This brief covers 6 crystals of space group P-6m2 that contain bismuth. Their lattice parameter a and formation energy were calculated with r2SCAN, run in GPAW. Mean atomic masses are given for reference and follow from the formulae.

| crystal | a (Å) | formation energy (eV/atom) | mean atomic mass (u) |
|---|---|---|---|
| Au2SnBi | 4.4805 | -0.06 | 180.41 |
| BaBi | 5.5422 | -1.07 | 173.16 |
| InAgBi2 | 4.6060 | 0.09 | 160.16 |
| BaLiBi | 4.9157 | -0.97 | 117.75 |
| Cu2SnBi | 4.2573 | 0.08 | 113.70 |
| Be3InBi2P | 3.7227 | 0.17 | 84.40 |

Values of lattice parameter a range from 3.7227 Å for Be3InBi2P to 5.5422 Å for BaBi. On the whole, the lattice parameter a falls as the formation energy rises. For InAgBi2 and Au2SnBi the order is different: InAgBi2 has the higher formation energy (0.09 eV/atom versus -0.06 eV/atom), while its lattice parameter a (4.6060 Å) is larger than that of Au2SnBi (4.4805 Å).